**A table of Young's modulus, bulk modulus and formation energy for crystals that contain titanium**

Each row is one of 8 crystals that contain titanium, and the columns give its Young's modulus, bulk modulus and formation energy as calculated with MACE-MPA-0 using MACE 0.3.16.

```
crystal        structure  Young's modulus (GPa)  bulk modulus (GPa)  formation energy (eV/atom)
HfTiZnPd            P4mm                  72.55              105.83                      -0.368
TiVMo6N8           P-3m1                 449.76              379.09                      -0.582
ZrTiSe3S            Amm2                  60.27               59.55                      -1.125
ZrTi2MoN4         P4/mmm                 262.16              244.27                      -1.359
Ti2AlN3           P6_3mc                 177.77              190.81                      -1.389
Ba4TiRuSn2O12     I4/mmm                 208.34              141.50                      -2.434
Mg2TiSiO6             Cm                 149.70              151.99                      -2.868
TiO2              rutile                 264.77              198.57                      -3.180
```

Knowing the formation energy of a crystal here tells you little about its Young's modulus. Mean formation energy: -2.827 eV/atom for the 3 crystals that contain oxygen, -0.965 eV/atom for all others. The formation energy ranges from -3.180 eV/atom for TiO2 up to -0.368 eV/atom for HfTiZnPd.